### Values of density and minimum direct gap in crystals that contain oxygen

For 13 crystals that contain oxygen, we calculated the density and minimum direct gap with LDA, using SIESTA 5.4.2. The results are collected in the table below.

```
crystal,density (g/cm³),minimum direct gap (eV)
BaZr2SnO6 (P4/mmm),6.3,3.093
MgSnO2 (Imma),4.5,1.702
AlIn3O6 (R3),6.8,1.886
K2TaNbO6 (P4/mmm),6.0,1.880
SrSb2O6 (P-31m),5.5,2.882
SiGeO4 (Cmmm),5.4,2.927
TiWO5 (I4mm),4.3,0.565
AgBiO2 (P2_1/m),8.4,1.734
TiSnPb2O6 (P4/mmm),8.9,1.800
CaAg2GeO4 (I-42m),5.6,0.354
Mg4HfSiO8 (F-43m),5.0,4.467
MgO (P4_2/mnm),2.7,3.385
MgZnO2 (R3m),4.4,1.883
```

Of all the entries, TiSnPb2O6 reaches the highest density (8.9 g/cm³), while MgO has the lowest density (2.7 g/cm³). Knowing the minimum direct gap of a crystal in this set says little about its density. Calculations of this kind do not tell us whether all of these crystals can be made, and some of them exist only on paper.